The table lists the distance to the site's neighbours, change in volume per atom and substitution energy of 8 point defects in crystals that contain aluminium, calculated with SevenNet-l3i5 in SevenNet 0.13.0.

```
crystal    crystal structure                      defect  mean distance to neighbours (Å)  change in volume (%)  substitution energy (eV)
ScAlIn2O6                 R3  Ti-doped, cell of 40 atoms                           2.0300                  -0.4                      1.34
AlRu               CsCl type  Ir-doped, cell of 32 atoms                           2.6263                   0.0                     -0.82
Al4CuRu                 I422  Zn-doped, cell of 24 atoms                           2.6338                   0.5                      0.23
SrAl2Si2               P-3m1  Ga-doped, cell of 30 atoms                           2.5936                   0.7                      0.29
Al4CO4                Cmc2_1   F-doped, cell of 36 atoms                           2.0422                   0.8                      0.93
Al2AsP                 P-4m2  Ge-doped, cell of 32 atoms                           2.4603                   1.2                      1.60
Nb3AlCN3                Pmm2   P-doped, cell of 32 atoms                           2.4242                   3.5                      0.55
Ti2AlN              P6_3/mmc   P-doped, cell of 32 atoms                           2.2907                   3.8                      2.23
```

The distance to the site's neighbours ranges from 2.0300 Å for Ti-doped ScAlIn2O6 to 2.6338 Å for Zn-doped Al4CuRu. Crystals with a higher substitution energy mostly have a smaller distance to the site's neighbours. Ge-doped Al2AsP and F-doped Al4CO4 go against this tendency. Ge-doped Al2AsP has the higher substitution energy (1.60 eV against 0.93 eV), yet its distance to the site's neighbours is larger: 2.4603 Å against 2.0422 Å.